For 11 single layers, the band gap, electron affinity and ionisation energy were calculated with PBEsol+D3(BJ), using SIESTA, and are summarised in the table.

| crystal | band gap (eV) | electron affinity (eV) | ionisation energy (eV) |
|---|---|---|---|
| MgH2O2 | 3.91 | 0.614 | 4.524 |
| CaH2O2 | 4.23 | 0.629 | 4.863 |
| ZnH2O2 | 2.78 | 1.155 | 3.935 |
| BN | 4.52 | 1.493 | 6.012 |
| MgBr2 | 5.24 | 1.907 | 7.145 |
| BSb | 0.40 | 4.133 | 4.537 |
| Bi2S3 | 1.13 | 5.120 | 6.252 |
| SiGeSn2S8 | 0.68 | 5.576 | 6.252 |
| Hg3SiPb2Cl18 | 1.12 | 6.165 | 7.282 |
| Zn3SiPb2Cl18 | 1.30 | 6.189 | 7.489 |
| Cd3SiPb2Cl18 | 1.27 | 6.199 | 7.465 |

Of the crystals listed, Cd3SiPb2Cl18 has the largest electron affinity, at 6.199 eV, and MgH2O2 the smallest, at 0.614 eV. On the whole, the ionisation energy is higher where the electron affinity is larger, although the tendency is not strict. An exception is seen for BSb and BN: BSb has the larger electron affinity of the two (4.133 eV against 1.493 eV), yet its ionisation energy is lower (4.537 eV against 6.012 eV). If the table is divided, the 4 crystals that contain silicon give a mean electron affinity of 6.032 eV, and the others give 2.150 eV.